This table gives elastic constant C33 and Debye temperature for 15 crystals that contain antimony. They were computed in UPET 0.3.1 at the PET-MAD-S 1.6+D3(BJ) level.

```
crystal            C33 (GPa)  elastic Debye temperature (K)
Al5Sb2P3 (R3m)        143.20                          386.3
Al4SbAs3 (R3m)        132.76                          347.6
Al3GaSbAs3 (R3m)      131.92                          331.1
Al7Sb4P3 (R3m)        128.60                          342.5
SrCa2SbN (P4/mmm)     126.45                          385.5
In3SbAsP (P3m1)       103.37                          227.0
GaInSb2 (P3m1)         98.76                          219.4
In7Sb4P3 (R3m)         97.52                          219.2
AlGa3TlSb5 (R3m)       96.18                          218.2
Al2SbAs (P-4m2)        90.61                          322.5
AlGa4Sb5 (I-4)         76.27                          248.9
Ga3In2Sb5 (I-4m2)      69.43                          219.8
GaInSb2 (P-4m2)        67.85                          215.5
BaZnSbF (P4/nmm)       55.34                          239.0
NaHgSb (P6_3/mmc)      29.71                          158.9
```

Of all entries, Al5Sb2P3 has the highest Debye temperature (386.3 K) and NaHgSb the lowest (158.9 K). Where the Debye temperature is higher, the elastic constant C33 is mostly higher too. The tendency does not hold for BaZnSbF and AlGa3TlSb5. Although the Debye temperature of BaZnSbF, 239.0 K, is higher than that of AlGa3TlSb5, 218.2 K, its elastic constant C33 of 55.34 GPa is lower than the 96.18 GPa of AlGa3TlSb5. Of the crystals, 7 contain aluminium. Their mean Debye temperature is 313.9 K, compared with 235.5 K for the remainder.